This entry collects calculated values of the density of states near the Fermi level, mean nearest-neighbour distance and surface energy for 10 films with (101) faces. All calculations were carried out in VASP at the PBEsol level.

```
crystal,crystal structure,film,DOS within 0.2 eV of the Fermi level (states/eV per atom),mean nearest-neighbour distance (Å),surface energy (J/m²)
TiNiSi4(101),P4/mmm,6.3 Å,0.41,2.352,1.5
SrNi2Ge2(101),I4/mmm,11.5 Å,0.67,2.445,1.2
Ta2Co(101),I4/mcm,9.5 Å,1.05,2.489,3.1
Zr2Fe(101),I4/mcm,8.3 Å,1.26,2.511,2.0
SrCu2As2(101),I4/mmm,11.6 Å,0.37,2.544,0.8
Zr2Ni(101),I4/mcm,6.0 Å,1.21,2.587,2.0
BaRu2As2(101),I4/mmm,11.8 Å,0.66,2.588,1.4
AlPt3(101),I4/mcm,8.9 Å,0.87,2.660,2.0
VSb2(101),I4/mcm,6.3 Å,0.76,2.663,0.9
TiAl(101),P4/mmm,11.5 Å,1.21,2.750,1.9
```

Of all entries, the surface energy is highest for Ta2Co(101) and lowest for SrCu2As2(101), the values being 3.1 J/m² and 0.8 J/m² respectively. Crystals with a higher surface energy tend, on the whole, to have a higher density of states near the Fermi level as well. One departure from this pattern concerns TiNiSi4(101) and VSb2(101). The surface energy of TiNiSi4(101) is higher (1.5 J/m² against 0.9 J/m²), while its density of states near the Fermi level is lower (0.41 states/eV per atom against 0.76 states/eV per atom).